We ran HSE06@PBE calculations in GPAW for 10 single layers and report their minimum direct gap, electron affinity and ionisation energy in the following table. Before these calculations, the structures had been relaxed with PBE.

```
crystal   minimum direct gap (eV)  electron affinity (eV)  ionisation energy (eV)
BN                           6.11                     1.0                     6.6
PbF2                         6.08                     3.3                     8.1
LuBiI6                       3.85                     3.3                     7.1
PbI2                         3.54                     3.7                     6.9
AlP                          3.46                     2.7                     5.8
SnS                          2.10                     3.0                     5.0
Bi5SbTe9                     1.57                     4.3                     5.6
BAs                          1.20                     3.9                     5.1
As2Te3                       1.17                     4.1                     5.0
S3Br                         0.81                     4.9                     5.7
```

BN and PbF2 have nearly the same minimum direct gap (6.11 eV and 6.08 eV), but clearly different ionisation energy: 6.6 eV against 8.1 eV. In most cases, the crystal with the larger minimum direct gap also has the higher ionisation energy. Against the tendency, the ionisation energy of SnS is lower than that of S3Br (5.0 eV against 5.7 eV), even though SnS has the larger minimum direct gap (2.10 eV against 0.81 eV). Likewise, BN has a larger minimum direct gap than LuBiI6, at 6.11 eV compared with 3.85 eV, and still its ionisation energy is lower, with 6.6 eV for BN against 7.1 eV for LuBiI6.